This table gives calculated maximum zone-centre phonon frequency without LO shift, density of states near the Fermi level and lattice parameter a for 7 crystals of space group F-43m that contain osmium. The calculations used PBEsol and were run in GPAW. Unlike the other columns, the mean atomic mass is derived from the formula rather than from the calculations.

\begin{tabular}{lrrrr}
\hline
crystal & max. phonon at Γ, no LO shift (cm⁻¹) & DOS within 0.2 eV of the Fermi level (states/eV per atom) & a (Å) & mean atomic mass (u) \\
\hline
LaYMgOs & 248.8 & 0.726 & 7.15 & 110.6 \\
LuYMgOs & 268.6 & 0.602 & 6.91 & 119.6 \\
LuYCuOs & 183.2 & 0.525 & 6.70 & 129.4 \\
LuYZnOs & 185.7 & 0.543 & 6.77 & 129.9 \\
LuYAgOs & 178.2 & 0.510 & 6.83 & 140.5 \\
YMgScOs & 285.3 & 0.682 & 6.80 & 87.1 \\
LuYAuOs & 177.3 & 0.488 & 6.83 & 162.8 \\
\hline
\end{tabular}

A higher mean atomic mass tends to go with a lower maximum zone-centre phonon frequency without LO shift, although the relation is not strict. Against this tendency, the maximum zone-centre phonon frequency without LO shift of LuYMgOs is higher than that of LaYMgOs, 268.6 cm⁻¹ as opposed to 248.8 cm⁻¹, even though LuYMgOs has the higher mean atomic mass of the two (119.6 u as opposed to 110.6 u).

In the series LuYCuOs 183.2 cm⁻¹, LuYAgOs 178.2 cm⁻¹, LuYAuOs 177.3 cm⁻¹, where one element is replaced by the next one down in the same group, the maximum zone-centre phonon frequency without LO shift falls at each step. Taken as a group, the 3 crystals that contain magnesium average 267.6 cm⁻¹ in maximum zone-centre phonon frequency without LO shift. The others average 181.1 cm⁻¹. Among these crystals, YMgScOs shows the highest maximum zone-centre phonon frequency without LO shift (285.3 cm⁻¹), while LuYAuOs shows the lowest (177.3 cm⁻¹).